A look at band gaps in crystals that contain magnesium

Here are 17 crystals that contain magnesium, with their band gaps as calculated with r2SCAN using GPAW. Mean atomic mass comes straight from the formula rather than from the calculations.

```
crystal              band gap (eV)  mean atomic mass (u)
MgGeAsP (P-4)                 1.59                 50.71
MgZn2CdO4 (Amm2)              1.14                 41.43
MgZnCd2Se4 (Amm2)             1.55                 78.80
MgAlAg2 (Heusler)             0.00                 66.76
MgZnO2 (R-3m)                 3.39                 30.42
MgSiO3 (R3c)                  6.53                 20.08
MgSnS2 (Pmmm)                 0.00                 51.78
Y2Mg3Sb4 (P-43m)              1.33                 81.97
Mg3Sc2Al3InO12 (Cm)           4.41                 26.22
LiMg2Ge (F-43m)               0.00                 32.05
Mg3P2 (P-3m1)                 1.65                 26.97
Mg2Zn3HgS6 (P3m1)             1.52                 53.14
Mg3Al2S6 (R3)                 3.65                 29.02
MgZnO2 (I-42d)                2.58                 30.42
MgCd5S6 (P31m)                1.95                 64.89
Mg3Se2S (P-3m1)               2.60                 43.82
MgBe4Au3 (R3)                 0.00                 81.41
```

By and large, the higher the mean atomic mass, the smaller the band gap. MgCd5S6 and LiMg2Ge go against this tendency. MgCd5S6 has the higher mean atomic mass (64.89 u against 32.05 u), yet its band gap is larger than that of LiMg2Ge: 1.95 eV compared with 0.00 eV. Likewise, the mean atomic mass of MgZnCd2Se4 is higher than that of MgSnS2, 78.80 u compared with 51.78 u, and still its band gap is larger: 1.55 eV for MgZnCd2Se4, 0.00 eV for MgSnS2. On average, the band gap comes to 3.61 eV for the 5 crystals that contain oxygen, and to 1.32 eV for the rest.